Electron affinity, band gap and ionisation energy of films that contain strontium

For 9 films that contain strontium, the electron affinity, band gap and ionisation energy given below were obtained from PBE+D3(BJ) calculations performed with CP2K. Structural relaxation had been carried out beforehand using PBEsol.

```
crystal,crystal structure,film,electron affinity (eV),band gap (eV),ionisation energy (eV)
Sr2Li2TeC(100),Pmn2_1,8.2 Å,2.01,0.302,2.3
BaSrBiCl(110),P4/mmm,6.6 Å,2.48,0.819,3.3
Sr3As4(010),Fdd2,4.4 Å,2.30,1.101,3.4
Sr4H7F(001),–,"14 Å, F at the surface",0.99,3.136,4.1
SrH2(001),–,"14 Å, H at the surface",1.18,3.023,4.2
Sr4H7Cl(001),–,"14 Å, Cl at the surface",2.47,3.255,5.7
Sr4H7Br(001),–,"14 Å, Br at the surface",2.64,3.270,5.9
SrCa2F6(100),I4/mmm,5.9 Å,0.91,5.432,6.3
SrCaF4(101),P4/mmm,9.7 Å,1.24,6.633,7.9
```

Among the crystals considered, SrCaF4(101) has the highest ionisation energy (7.9 eV) and Sr2Li2TeC(100) the lowest (2.3 eV). The data suggest that the ionisation energy is generally higher in crystals whose band gap is larger.

One departure from the trend involves Sr4H7F(001) and SrH2(001): Sr4H7F(001) has the larger band gap of the two (3.136 eV versus 3.023 eV) but the lower ionisation energy (4.1 eV versus 4.2 eV). Separating the 3 crystals that contain fluorine from the others gives mean values of the ionisation energy of 6.1 eV and 4.1 eV, respectively.